This section reports mean nearest-neighbour distance and band gap of 13 crystals that contain selenium, computed with PBEsol in VASP 6.6.1. Mean atomic masses in the table are derived from the formulae, not from the calculations.

```
crystal     structure  mean atomic mass (u)  mean nearest-neighbour distance (Å)  band gap (eV)
Hg4SnTe4Se        R3m                 151.0                               2.9559            0.0
Pb5Se2S3         R-3m                 129.0                               2.9822            0.2
Hg5SeS4          Imm2                 121.0                               2.5558            0.0
GeSb2Te3Se        R3m                 111.1                               2.9176            0.0
YAuSe2           P3m1                 111.0                               2.6690            0.0
AgSbSe2        P4/mmm                  96.9                               2.7938            0.0
TiTeSe           P3m1                  84.8                               2.5999            0.0
Zn6Te2Se3S       P3m1                  76.4                               2.4449            0.4
Al3AsSe3          R3m                  56.1                               2.5971            0.0
CaMg5Se6           Cm                  53.0                               2.5823            2.5
Al2SeS2          Imm2                  39.4                               2.3057            1.1
Mg3SeS2          Immm                  36.0                               2.5929            2.2
Mg3SeS2            Cm                  36.0                               2.4636            2.9
```

At the upper end of the mean nearest-neighbour distance range is Pb5Se2S3 with 2.9822 Å. At the lower end is Al2SeS2 with 2.3057 Å. There is a tendency for the mean atomic mass to be higher in crystals whose mean nearest-neighbour distance is larger, with some exceptions. A counterexample is TiTeSe against Hg5SeS4: its mean nearest-neighbour distance is larger (2.5999 Å against 2.5558 Å), but its mean atomic mass of 84.8 u is lower than the 121.0 u of Hg5SeS4. Hg5SeS4 (mean nearest-neighbour distance 2.5558 Å) and CaMg5Se6 (mean nearest-neighbour distance 2.5823 Å) are nearly matched in mean nearest-neighbour distance. Their mean atomic masses, 121.0 u and 53.0 u, are not.

With PBEsol, calculated band gaps are typically smaller than measured ones.